# Crystals of three elements: calculated minimum optical phonon frequency, maximum zone-centre phonon frequency without LO shift and mean nearest-neighbour distance

In the following table you will find 7 crystals of three elements together with their minimum optical phonon frequency, maximum zone-centre phonon frequency without LO shift and mean nearest-neighbour distance. All of these numbers were calculated with PET-OMAD-S+D3(BJ) in UPET.

| crystal | min. optical phonon at Γ (cm⁻¹) | max. phonon at Γ, no LO shift (cm⁻¹) | mean nearest-neighbour distance (Å) |
|---|---|---|---|
| HfSiC2 (R3m) | 126 | 789.04 | 1.9541 |
| Ta3SbO10 (Pm) | 38 | 902.13 | 1.9210 |
| YAgSe2 (P3m1) | 70 | 221.45 | 2.6053 |
| Mo2TeSe3 (P3m1) | 34 | 348.65 | 2.5366 |
| FeC5O5 (C2/c) | 42 | 2095.00 | 1.2090 |
| Ga2AsP (R3m) | 59 | 359.28 | 2.3545 |
| WMoSe4 (Pmmn) | 31 | 348.25 | 2.5047 |

The minimum optical phonon frequency ranges from 31 cm⁻¹ for WMoSe4 to 126 cm⁻¹ for HfSiC2. If I sort the crystals by minimum optical phonon frequency, the maximum zone-centre phonon frequencies without LO shift show no clear pattern along the list.